**Table of band gaps for crystals that contain oxygen**

For 13 crystals that contain oxygen, the band gaps were calculated with r2SCAN using GPAW 26.7.0. The values are given below. All structures were relaxed with PBEsol before these calculations were carried out. Unlike the other columns, the mean atomic mass is taken from the formula rather than from the calculations.

<table>
<tr><th>crystal</th><th>structure</th><th>band gap (eV)</th><th>mean atomic mass (u)</th></tr>
<tr><td>Mg3CdO4</td><td>Amm2</td><td>2.252</td><td>31.2</td></tr>
<tr><td>HfZn2SnO6</td><td>P2_1/c</td><td>3.186</td><td>52.4</td></tr>
<tr><td>ZnIn2O4</td><td>spinel</td><td>1.899</td><td>51.3</td></tr>
<tr><td>TiRuBi2O6</td><td>R-3</td><td>0.576</td><td>66.3</td></tr>
<tr><td>Na3Cr3GeO8</td><td>P2/m</td><td>2.772</td><td>28.4</td></tr>
<tr><td>ScAlCu2O4</td><td>P2/m</td><td>2.282</td><td>32.9</td></tr>
<tr><td>SnO2</td><td>P4_2/mnm</td><td>1.704</td><td>50.2</td></tr>
<tr><td>SiCO4</td><td>F-43m</td><td>6.304</td><td>17.3</td></tr>
<tr><td>Ca2TiGeO6</td><td>P4/mmm</td><td>2.395</td><td>29.7</td></tr>
<tr><td>BNO4</td><td>I-4</td><td>7.223</td><td>14.8</td></tr>
<tr><td>YNbO4</td><td>Cmmm</td><td>2.763</td><td>41.0</td></tr>
<tr><td>InCuO2</td><td>P6_3/mmc</td><td>0.715</td><td>52.6</td></tr>
<tr><td>Sc2AlInO6</td><td>P-6m2</td><td>3.038</td><td>32.8</td></tr>
</table>

Of all entries, BNO4 has the largest band gap, at 7.223 eV, while TiRuBi2O6 has the smallest band gap, at 0.576 eV. A larger band gap mostly goes together with a lower mean atomic mass in this table. Exceptions exist, such as HfZn2SnO6 compared with Mg3CdO4. The band gap of HfZn2SnO6 (3.186 eV) is larger than that of Mg3CdO4 (2.252 eV), but its mean atomic mass (52.4 u) is higher than 31.2 u.